### Computed density, density of states near the Fermi level and lattice parameter a of crystals of the CsCl type

The data cover 12 crystals of the CsCl type. Their density, density of states near the Fermi level and lattice parameter a were computed in VASP at the LDA level. The mean atomic mass is not a result of the calculations. It follows from the formula.

```json
[
  {"crystal": "DyY", "density (g/cm³)": 7.15, "mean atomic mass (u)": 125.7, "DOS within 0.2 eV of the Fermi level (states/eV per atom)": 6.168, "a (Å)": 3.88},
  {"crystal": "TmMg", "density (g/cm³)": 6.18, "mean atomic mass (u)": 96.6, "DOS within 0.2 eV of the Fermi level (states/eV per atom)": 5.470, "a (Å)": 3.73},
  {"crystal": "AuIr", "density (g/cm³)": 21.08, "mean atomic mass (u)": 194.6, "DOS within 0.2 eV of the Fermi level (states/eV per atom)": 1.496, "a (Å)": 3.13},
  {"crystal": "TiAl", "density (g/cm³)": 4.06, "mean atomic mass (u)": 37.4, "DOS within 0.2 eV of the Fermi level (states/eV per atom)": 1.160, "a (Å)": 3.13},
  {"crystal": "LaZn", "density (g/cm³)": 6.98, "mean atomic mass (u)": 102.1, "DOS within 0.2 eV of the Fermi level (states/eV per atom)": 0.961, "a (Å)": 3.65},
  {"crystal": "VMo", "density (g/cm³)": 8.89, "mean atomic mass (u)": 73.4, "DOS within 0.2 eV of the Fermi level (states/eV per atom)": 0.620, "a (Å)": 3.02},
  {"crystal": "NbW", "density (g/cm³)": 14.11, "mean atomic mass (u)": 138.4, "DOS within 0.2 eV of the Fermi level (states/eV per atom)": 0.543, "a (Å)": 3.19},
  {"crystal": "SiSn", "density (g/cm³)": 6.01, "mean atomic mass (u)": 73.4, "DOS within 0.2 eV of the Fermi level (states/eV per atom)": 0.514, "a (Å)": 3.44},
  {"crystal": "LiPd", "density (g/cm³)": 7.69, "mean atomic mass (u)": 56.7, "DOS within 0.2 eV of the Fermi level (states/eV per atom)": 0.351, "a (Å)": 2.90},
  {"crystal": "PdSi", "density (g/cm³)": 8.20, "mean atomic mass (u)": 67.3, "DOS within 0.2 eV of the Fermi level (states/eV per atom)": 0.333, "a (Å)": 3.01},
  {"crystal": "BeAl", "density (g/cm³)": 2.52, "mean atomic mass (u)": 18.0, "DOS within 0.2 eV of the Fermi level (states/eV per atom)": 0.327, "a (Å)": 2.87},
  {"crystal": "TiOs", "density (g/cm³)": 14.01, "mean atomic mass (u)": 119.0, "DOS within 0.2 eV of the Fermi level (states/eV per atom)": 0.219, "a (Å)": 3.04}
]
```

The largest value of the lattice parameter a is 3.88 Å, for DyY. The smallest is 2.87 Å, for BeAl. A higher density of states near the Fermi level tends to go with a larger lattice parameter a. The rule does not hold for every pair. LiPd and TiOs go against this tendency. LiPd has the higher density of states near the Fermi level of the two (0.351 states/eV per atom against 0.219 states/eV per atom). Yet its lattice parameter a is smaller (2.90 Å against 3.04 Å). AuIr is a further exception. Its density of states near the Fermi level is higher than that of SiSn, at 1.496 states/eV per atom against 0.514 states/eV per atom. Its lattice parameter a is nevertheless smaller, at 3.13 Å against 3.44 Å.